**Density of states near the Fermi level and volume per atom of crystals that contain copper**

The table lists density of states near the Fermi level and volume per atom for 10 crystals that contain copper. All values are calculated with r2SCAN in GPAW.

| crystal | DOS within 0.2 eV of the Fermi level (states/eV per atom) | volume per atom (Å³) |
|---|---|---|
| Hf3Ga2Cu4 (P-62m) | 0.46 | 15.64 |
| Al3Cu4Ru3 (Pm) | 0.49 | 12.93 |
| AlGaCu (half-Heusler) | 0.26 | 15.69 |
| Cu3Au5 (I4/mmm) | 0.28 | 15.65 |
| Cu5AuSn2 (Amm2) | 0.25 | 15.11 |
| Nb2AlCu (Pmmm) | 0.58 | 15.79 |
| Al2Cu (CdI2 type) | 0.25 | 14.32 |
| CuHgSeS (P3m1) | 0.54 | 23.03 |
| ZnCu2 (I4/mmm) | 0.28 | 12.21 |
| Cu2O3 (Pn-3m) | 0.85 | 10.09 |

Volume per atom shows no clear dependence on density of states near the Fermi level among these crystals.